Calculated basal-plane lattice thermal conductivity at 300 K, elastic constant C44 and volume per atom for 7 crystals of two elements. Method: PET-OMat-S+D3(BJ). Code: UPET 0.3.1.

```
crystal           basal-plane lattice thermal conductivity at 300 K (W/(m K))  C44 (GPa)  volume per atom (Å³)
SnO2 (rutile)                                                           31.33         88                12.420
MoSe2 (P6_3/mmc)                                                        43.03         16                19.780
HfS2 (CdI2 type)                                                        15.27         14                21.497
ZrS2 (CdI2 type)                                                        14.53         14                21.825
WS2 (P6_3/mmc)                                                         189.60         13                17.633
InSe (R3m)                                                               9.30         10                29.292
InSe (P-6m2)                                                             9.63         10                29.288
```

Trend: larger volume per atom, lower elastic constant C44. It holds for most rows, not all. One case that does not fit: HfS2 against WS2. The volume per atom of HfS2 is larger (21.497 Å³ against 17.633 Å³). Its elastic constant C44 is higher (14 GPa against 13 GPa).